This brief covers 7 crystals of space group R-3m. For each, it gives lattice parameter a, minimum optical phonon frequency, minimum direct gap and elastic constant C11. The values come from LDA calculations run in Quantum ESPRESSO 7.5.

\begin{tabular}{lrrrr}
\hline
crystal & a (Å) & min. optical phonon at Γ (cm⁻¹) & minimum direct gap (eV) & C11 (GPa) \\
\hline
Ba2AsCl & 4.637 & 77.7 & 0.80 & 65 \\
LiSbTe2 & 4.236 & 67.9 & 0.67 & 77 \\
Ca2PBr & 4.117 & 88.0 & 1.51 & 87 \\
Ca2PCl & 4.073 & 112.3 & 1.41 & 89 \\
CaCN2 & 3.592 & 262.7 & 4.13 & 112 \\
MgCN2 & 3.207 & 265.4 & 4.48 & 161 \\
MgHgO2 & 3.147 & 138.0 & 2.27 & 161 \\
\hline
\end{tabular}

The trend is negative. A higher elastic constant C11 usually comes with a smaller lattice parameter a.